This table holds calculated minimum direct gap and ionisation energy for 7 sheets that contain tin. The method is HSEsol, and the program is VASP 6.6.1. All structures were first relaxed with PBE+D3(BJ). The calculations here then started from them.

| crystal | form | minimum direct gap (eV) | ionisation energy (eV) |
|---|---|---|---|
| SnO2 | parallel, O over O | 4.35 | 9.6 |
| GeSnSe4 | 2 layers | 0.84 | 6.3 |
| SnSeS | 2 layers | 1.87 | 6.6 |
| SnSe2 | 5 layers | 1.44 | 6.4 |
| SnS2 | 3 layers | 2.33 | 7.3 |
| ZrSnS4 | single layer | 1.73 | 7.2 |
| GeSn3Se8 | single layer | 1.11 | 6.4 |

The ionisation energy ranges from 6.3 eV for GeSnSe4 up to 9.6 eV for SnO2. Crystals with a larger minimum direct gap mostly have a higher ionisation energy too. Compare SnSeS and ZrSnS4. The minimum direct gap of SnSeS is larger, 1.87 eV against 1.73 eV, but its ionisation energy is lower: 6.6 eV against 7.2 eV. The 4 crystals that contain selenium have a mean ionisation energy of 6.4 eV. The others average 8.0 eV.